### Calculated maximum atomic spin moments of crystals of four elements

The table lists the maximum atomic spin moments of 12 crystals of four elements, calculated with r2SCAN in VASP. All calculations use structures relaxed earlier with PBE+U. No calculation lies behind the mean atomic mass. The formula fixes it.

```
crystal	max. spin moment of an atom (μB)	mean atomic mass (u)
La4VCuO8 (Cmmm)	1.7	57.0
RbTa2MnO7 (Pmc2_1)	3.9	55.8
K2FeAg3O4 (Ibam)	3.9	52.2
LiNiIrO4 (P1)	1.7	46.0
LiCrPtF6 (P-31c)	2.8	40.9
KCdFeF6 (Imma)	4.3	35.7
Mn3CdCo4O12 (Im-3)	3.8	35.2
BaV4Mn3O12 (P1)	4.4	34.9
NaMnRhF6 (P4_2nm)	4.6	32.8
Na3ZnFe2F9 (P4/mmm)	3.7	27.8
Na4ZnFe3F12 (Im-3m)	3.7	27.6
SrMnB3O7 (Cmme)	3.8	23.9
```

The mean maximum atomic spin moment is 4.1 μB among the 5 crystals that contain manganese and 3.1 μB among the rest. Maximum atomic spin moment does not follow mean atomic mass in any clear way across these crystals.